Minimum optical phonon frequency and electronic permittivity for a set of crystals of space group Cmmm

In this example we computed the minimum optical phonon frequency and electronic permittivity of 12 crystals of space group Cmmm. Every calculation used PBEsol and was run in VASP.

| crystal | min. optical phonon at Γ (cm⁻¹) | electronic relative permittivity |
|---|---|---|
| SiCO4 | -648.6 | 5.23 |
| MgBeC4 | -373.0 | 5.28 |
| HfTiO4 | -157.5 | 6.22 |
| LaTaO4 | -150.2 | 5.06 |
| CsAsCl4 | -136.2 | 3.47 |
| YTaO4 | -97.7 | 4.92 |
| Mg5ZnS6 | 37.0 | 6.23 |
| NbGaO4 | 45.0 | 5.66 |
| ScTaO4 | 46.9 | 5.35 |
| ZrGe3O8 | 49.3 | 4.75 |
| LiAlF4 | 80.9 | 2.04 |
| Mg3ZnS4 | 85.7 | 6.38 |

Sorting the crystals by electronic permittivity did not put the minimum optical phonon frequency in any clear order. The minimum optical phonon frequency was highest for Mg3ZnS4 at 85.7 cm⁻¹ and lowest for SiCO4 at -648.6 cm⁻¹. In the series ScTaO4 46.9 cm⁻¹, YTaO4 -97.7 cm⁻¹, LaTaO4 -150.2 cm⁻¹, only one element changed, each time to the next one down the same group. Each step lowered the minimum optical phonon frequency. MgBeC4 and ScTaO4 had nearly the same electronic permittivity (5.28 and 5.35), but their minimum optical phonon frequency differed clearly: -373.0 cm⁻¹ against 46.9 cm⁻¹. We listed imaginary frequencies as negative numbers in this table. Wherever one appeared, the structure was not stable in the form we had computed.